Calculated formation energy, volume per atom and band gap of crystals of space group P-4m2 that contain selenium

This section reports formation energy, volume per atom and band gap of 6 crystals of space group P-4m2 that contain selenium, computed with PBEsol in VASP.

```
crystal      formation energy (eV/atom)  volume per atom (Å³)  band gap (eV)
Ca4Te3Se                          -1.47                  35.5            2.3
AlAgSe2                           -0.54                  24.1            0.7
HfSn3Se8                          -0.40                  25.6            0.0
HgPbSe2                           -0.22                  33.6            0.6
In3AuAs2Se2                       -0.22                  27.7            0.0
CuAsSe2                            0.00                  22.3            0.0
```

Crystals with a higher formation energy tend to have a smaller band gap, though not in every case. The tendency does not hold for HgPbSe2 compared with HfSn3Se8. With a higher formation energy (-0.22 eV/atom, against -0.40 eV/atom for HfSn3Se8), HgPbSe2 has a larger band gap, 0.6 eV against 0.0 eV. As usual for PBEsol, the calculated band gaps are expected to be smaller than measured values.